# Calculated Drude plasma energy, c-axis product of resistivity and mean free path and density of states near the Fermi level of crystals that contain boron

Consider the 6 crystals that contain boron in the table below, whose Drude plasma energy, c-axis product of resistivity and mean free path and density of states near the Fermi level have been obtained from r2SCAN calculations run in the unnamed plane-wave code. The calculations were done on structures relaxed beforehand with a separate method, PBEsol.

```
crystal,structure,Drude plasma energy (eV),c-axis product of resistivity and mean free path (×10⁻¹⁶ Ω m²),DOS within 0.2 eV of the Fermi level (states/eV per atom)
VB2,P6/mmm,6.2,6.16,0.372
TaSiB2,R-3m,6.9,6.44,0.464
Sc2BC2,I4/mmm,3.9,10.57,0.339
Pd2BC2,I4/mmm,4.9,17.05,0.352
Hf2BC,R-3m,5.8,17.43,0.362
Ag2BC2,I4/mmm,4.8,298.85,0.334
```

The c-axis product of resistivity and mean free path ranges from 6.16 ×10⁻¹⁶ Ω m² for VB2 up to 298.85 ×10⁻¹⁶ Ω m² for Ag2BC2. Broadly speaking, the crystals with a higher density of states near the Fermi level are those with a smaller c-axis product of resistivity and mean free path, though the link is a tendency rather than a rule. One exception is Hf2BC compared with Sc2BC2. Its density of states near the Fermi level of 0.362 states/eV per atom exceeds the 0.339 states/eV per atom of Sc2BC2, while its c-axis product of resistivity and mean free path of 17.43 ×10⁻¹⁶ Ω m² is larger than the 10.57 ×10⁻¹⁶ Ω m² of Sc2BC2.